The following entries cover 12 crystals that contain mercury. Their density and mean nearest-neighbour distance are calculated values, obtained with PBE in GPAW 26.7.0. Unlike the other columns, the mean atomic mass comes from the formula rather than from the calculations.

| crystal | structure | density (g/cm³) | mean nearest-neighbour distance (Å) | mean atomic mass (u) |
|---|---|---|---|---|
| ZnHgO2 | Cmmm | 7.803 | 2.06 | 74.5 |
| Ag2HgO2 | I4/mmm | 8.943 | 2.21 | 89.7 |
| HgSnAsN | P3m1 | 7.263 | 2.29 | 102.1 |
| HfHgSbN | P3m1 | 8.374 | 2.29 | 128.7 |
| Zn5HgTeS5 | P3m1 | 5.018 | 2.41 | 67.9 |
| Zn5Hg3Se8 | Pm | 6.220 | 2.52 | 97.5 |
| HgS | wurtzite | 7.128 | 2.60 | 116.3 |
| Cd3HgSe4 | Pm | 5.927 | 2.68 | 106.7 |
| Hg6Se5S | P3m1 | 7.465 | 2.69 | 135.9 |
| Hg3SnS4 | Cmmm | 7.941 | 2.79 | 106.1 |
| HgTe | P6_3/mmc | 7.323 | 2.81 | 164.1 |
| BaHg | CsCl type | 7.448 | 3.66 | 169.0 |

No crystal in the table exceeds the mean nearest-neighbour distance of BaHg, which is 3.66 Å, and none falls below that of ZnHgO2, which is 2.06 Å. There is a general tendency for the mean nearest-neighbour distance to be larger in crystals with a higher mean atomic mass. The tendency does not hold for HfHgSbN and Hg3SnS4. With a mean atomic mass of 128.7 u, HfHgSbN exceeds Hg3SnS4 (106.1 u), while its mean nearest-neighbour distance of 2.29 Å is smaller than the 2.79 Å of Hg3SnS4.